# Computed substitution energy, distance to the site's neighbours and density of states near the Fermi level of selected selenium-doped crystals

This table gives the substitution energy, distance to the site's neighbours and density of states near the Fermi level of 12 selenium-doped crystals, as obtained from r2SCAN calculations carried out in VASP 6.6.1.

| crystal | crystal structure | defect | substitution energy (eV) | mean distance to neighbours (Å) | DOS within 0.4 eV of the Fermi level (states/eV per atom) |
|---|---|---|---|---|---|
| ReB2 | P6_3/mmc | Se-doped, cell of 24 atoms | 5.21 | 2.094 | 0.15 |
| Zr3O | P6_322 | Se-doped, cell of 24 atoms | 4.46 | 2.569 | 0.64 |
| HfTi2CN2 | I4/mmm | Se-doped, cell of 30 atoms | 3.62 | 2.468 | 0.35 |
| ZrTiCN | R3m | Se-doped, cell of 28 atoms | 3.57 | 2.497 | 0.31 |
| Zr4CN3 | P2/m | Se-doped, cell of 32 atoms | 3.56 | 2.544 | 0.24 |
| TiTaCN | R3m | Se-doped, cell of 28 atoms | 3.48 | 2.496 | 0.38 |
| InPd5P | P4/mmm | Se-doped, cell of 28 atoms | 1.46 | 2.510 | 0.25 |
| MoP | WC type | Se-doped, cell of 36 atoms | 1.45 | 2.513 | 0.38 |
| Nb2CS | P6_3/mmc | Se-doped, cell of 32 atoms | 0.79 | 2.692 | 0.43 |
| Zr2CS | P6_3/mmc | Se-doped, cell of 32 atoms | 0.76 | 2.739 | 0.22 |
| SrAg4Sb2 | R-3m | Se-doped, cell of 28 atoms | -0.43 | 3.169 | 0.18 |
| ZrTe | WC type | Se-doped, cell of 36 atoms | -0.74 | 2.843 | 0.22 |

The substitution energy is highest for Se-doped ReB2 (5.21 eV) and lowest for Se-doped ZrTe (-0.74 eV). In most cases, a larger distance to the site's neighbours goes together with a lower substitution energy. The trend does not hold for Se-doped Zr3O and Se-doped TiTaCN. Although Se-doped Zr3O has the larger distance to the site's neighbours of the two (2.569 Å against 2.496 Å), its substitution energy is higher than that of Se-doped TiTaCN (4.46 eV against 3.48 eV). The comparison of Se-doped Zr4CN3 with Se-doped InPd5P gives a further counterexample. The distance to the site's neighbours is larger for Se-doped Zr4CN3 (2.544 Å) than for Se-doped InPd5P (2.510 Å), while the substitution energy is higher for Se-doped Zr4CN3 (3.56 eV) than for Se-doped InPd5P (1.46 eV). For the 4 crystals that contain nitrogen, the mean substitution energy comes to 3.56 eV. The other crystals give a mean of 1.62 eV.